Calculated density, effective electron mass and band gap for crystals of space group C2/c

Below are density, effective electron mass and band gap of 8 crystals of space group C2/c. They come from rVV10 calculations run in the unnamed code.

| crystal | density (g/cm³) | electron mass (mₑ) | band gap (eV) |
|---|---|---|---|
| PbF4 | 7.202 | 0.404 | 1.2 |
| ZnMoO4 | 5.064 | 3.540 | 2.5 |
| HgH3CSO3 | 4.308 | 0.612 | 2.7 |
| SnF4 | 5.396 | 0.479 | 2.7 |
| FeC5O5 | 1.952 | 4.635 | 3.4 |
| GeF4 | 3.458 | 0.709 | 5.0 |
| SiF4 | 2.486 | 0.625 | 7.5 |
| CF4 | 2.327 | 0.667 | 9.0 |

The band gap and the density tend to move in opposite directions. SiF4 and FeC5O5 go against the tendency. The band gap is larger for SiF4, at 7.5 eV against 3.4 eV. Its density is still higher, at 2.486 g/cm³ against 1.952 g/cm³. The mean density is 2.862 g/cm³ among the 3 crystals that contain carbon. It is 4.721 g/cm³ among the others.